Results for crystals that contain scandium: volume per atom and band gap

This report covers 18 crystals that contain scandium. For each of them I calculated the volume per atom and band gap with PBE in Quantum ESPRESSO, and the table gives the values.

| crystal | volume per atom (Å³) | band gap (eV) |
|---|---|---|
| ScH2 (fluorite) | 9.059 | 0.000 |
| ScCrC2 (P6_3/mmc) | 10.314 | 0.000 |
| Sc2AlN3 (Immm) | 10.574 | 0.530 |
| Sc4Ti3O12 (R-3) | 10.904 | 2.644 |
| YSc2Al3N6 (C2/m) | 10.991 | 0.862 |
| ScTaO4 (C2/c) | 11.313 | 3.754 |
| Sc3RuC4 (Immm) | 11.581 | 0.000 |
| Sc7InN8 (R-3m) | 11.664 | 0.252 |
| ScGa3Cu4O8 (P-3m1) | 11.781 | 0.799 |
| ScCuF4 (R-3m) | 12.240 | 0.715 |
| Sc2Cu3Ru3C2 (P4mm) | 13.244 | 0.000 |
| ScNbPb2O6 (Pmm2) | 14.454 | 2.375 |
| Sc2ZrRu3P3 (Amm2) | 15.135 | 0.000 |
| La5ScO9 (R3) | 16.308 | 3.828 |
| Sc5Ru3 (P6_3/mcm) | 19.054 | 0.000 |
| ScTaPd2Sn2 (R3m) | 20.922 | 0.464 |
| Sc2GaInSe6 (R3) | 24.624 | 0.305 |
| LaSc2 (cubic Laves) | 30.517 | 0.000 |

Of the crystals in the table, LaSc2 has the largest volume per atom (30.517 Å³) and ScH2 the smallest volume per atom (9.059 Å³). As far as these results go, there is no clear link between band gap and volume per atom. I should add that these calculations say nothing about whether every one of these crystals can be made. Some exist only on paper.